Take 16 crystals that contain bromine. Their band gap and volume per atom were worked out with PBE+D4 in CP2K, and that is what the table shows. Keep in mind that the mean atomic mass is fixed by the formula and isn't calculated.

| crystal | band gap (eV) | mean atomic mass (u) | volume per atom (Å³) |
|---|---|---|---|
| KHgBr3 (R-3c) | 0.26 | 96 | 32.72 |
| Rb2CuSbBr6 (P-3m1) | 1.16 | 84 | 32.27 |
| NaBrO3 (P2_13) | 4.06 | 30 | 15.54 |
| Sr2BrN (R-3m) | 1.91 | 67 | 24.49 |
| Sr2CuBr2O2 (I4/mmm) | 0.00 | 62 | 19.72 |
| LaSbBr2N2 (Pmm2) | 0.00 | 75 | 24.57 |
| KBrO3 (R3m) | 3.39 | 33 | 17.45 |
| CsTlBr3 (cubic perovskite) | 0.00 | 115 | 39.62 |
| KNaBr3 (R-3c) | 0.00 | 60 | 32.29 |
| RbBr (rock salt) | 4.22 | 83 | 41.90 |
| LiCuBr2 (P-4m2) | 1.58 | 58 | 22.17 |
| Cu2BrN (P-4m2) | 0.00 | 55 | 16.17 |
| CaCdBr4 (P2/m) | 2.98 | 79 | 30.49 |
| KLiBr3 (R-3c) | 0.00 | 57 | 28.02 |
| CuAgBr2 (P-4m2) | 0.63 | 83 | 23.61 |
| RbNaBr2 (P4/mmm) | 3.61 | 67 | 35.99 |

Rb2CuSbBr6 and RbBr have nearly the same mean atomic mass, 84 u and 83 u, yet their band gaps are clearly apart, at 1.16 eV and 4.22 eV. If you try to line up the mean atomic masses against the band gaps, no clear pattern comes out for these crystals.